For 11 crystals that contain magnesium, formation energy and density of states near the Fermi level were calculated with r2SCAN using VASP. The results are tabulated below. Mean atomic masses follow from the chemical formulas and are not results of the calculations.

| crystal | structure | formation energy (eV/atom) | DOS within 0.2 eV of the Fermi level (states/eV per atom) | mean atomic mass (u) |
|---|---|---|---|---|
| MgSc2Ga2 | P4/mbm | −0.583 | 0.6 | 51 |
| MgSc2N | P6_3/mmc | −1.083 | 0.9 | 32 |
| SrMg2Pb | P4/mmm | −0.111 | 0.5 | 86 |
| LaMg2Zn2 | I4/mmm | −0.267 | 0.8 | 64 |
| MgAuSn | half-Heusler | −0.481 | 0.3 | 113 |
| MgIn2O4 | I4/mmm | −1.736 | 0.1 | 45 |
| Mg3Zn | Cu3Au type | −0.007 | 0.4 | 35 |
| MgZnHg2O4 | Pmmm | −1.032 | 0.1 | 69 |
| Mg5In | R32 | −0.056 | 0.4 | 39 |
| BaMg2Pb | P4/mmm | −0.105 | 0.6 | 98 |
| LuMgZn2 | Heusler | −0.340 | 0.3 | 83 |

There is no evident relation between the mean atomic mass and the density of states near the Fermi level among the crystals listed.